# Mean nearest-neighbour distance and birefringence of crystals that contain oxygen

This table lists the mean nearest-neighbour distance and birefringence of 14 crystals that contain oxygen. The values were calculated with r2SCAN+D3(BJ) in the unnamed plane-wave code.

```
crystal           structure  mean nearest-neighbour distance (Å)  birefringence, extraordinary less ordinary index
GeO2                 P3_121                                 1.74                                             0.029
HfGeO4             I4_1/amd                                 1.80                                             0.102
TiO2                 P6_222                                 1.81                                             0.033
YScV2O8                 I-4                                 1.81                                            -0.125
AlAgO2             P6_3/mmc                                 1.96                                            -0.112
AlAgO2                 P3m1                                 1.97                                             0.115
Sc2GaInO6                R3                                 2.02                                            -0.054
TaAgO3     cubic perovskite                                 2.14                                             0.000
Ba2GeO4              I4/mmm                                 2.15                                            -0.024
KTaO3      cubic perovskite                                 2.16                                             0.000
Ba2LuSbO6             Fm-3m                                 2.20                                             0.000
Ba2YSbO6              Fm-3m                                 2.21                                             0.000
Sr4CaO5                I4/m                                 2.48                                            -0.001
SrO               NiAs type                                 2.56                                             0.036
```

The table spans values of the mean nearest-neighbour distance from 1.74 Å to 2.56 Å. The top value is found for SrO. The bottom value is found for GeO2. There is no obvious pattern linking the mean nearest-neighbour distance to the birefringence in these data. HfGeO4 and YScV2O8 have nearly the same mean nearest-neighbour distance, 1.80 Å and 1.81 Å. Their birefringence, however, is clearly different: 0.102 against -0.125.